## Comparing volume per atom and maximum atomic spin moment in crystals of space group P6_3mc

The table below lists the volume per atom and maximum atomic spin moment of 12 crystals of space group P6_3mc. All values were calculated with PBE in VASP.

| crystal | volume per atom (Å³) | max. spin moment of an atom (μB) |
|---|---|---|
| LiFeO2 | 9.4 | 3.84 |
| Cr3BC2 | 9.5 | 0.00 |
| VGaNi4 | 12.0 | 0.97 |
| Nb2VCo6Ni3 | 12.2 | 1.49 |
| Nb2Co9Mo | 12.3 | 1.56 |
| MnCr4In | 13.4 | 2.51 |
| Y3Ga3Fe8Sn | 16.2 | 1.98 |
| Na3Ca3NiAs4 | 24.4 | 0.00 |
| Na6CrAs4 | 24.8 | 0.00 |
| Y8In3Ni | 27.6 | 0.00 |
| Y8CrIn3 | 28.0 | 3.14 |
| Sr3Mg3FeBi4 | 31.6 | 2.64 |

It is natural to ask whether the volume per atom and the maximum atomic spin moment are linked. For the crystals in this table, there is no clear sign that they are. Taking the mean maximum atomic spin moment over the 3 crystals that contain iron gives 2.82 μB. For the remaining crystals, the mean is 1.07 μB. Looking only at the volume per atom, we could hardly tell LiFeO2 (9.4 Å³) from Cr3BC2 (9.5 Å³). Their maximum atomic spin moment, however, is clearly different, with 3.84 μB for LiFeO2 and 0.00 μB for Cr3BC2. As a rule, PBE gives slightly larger volumes than measurement does, which makes the densities slightly too low.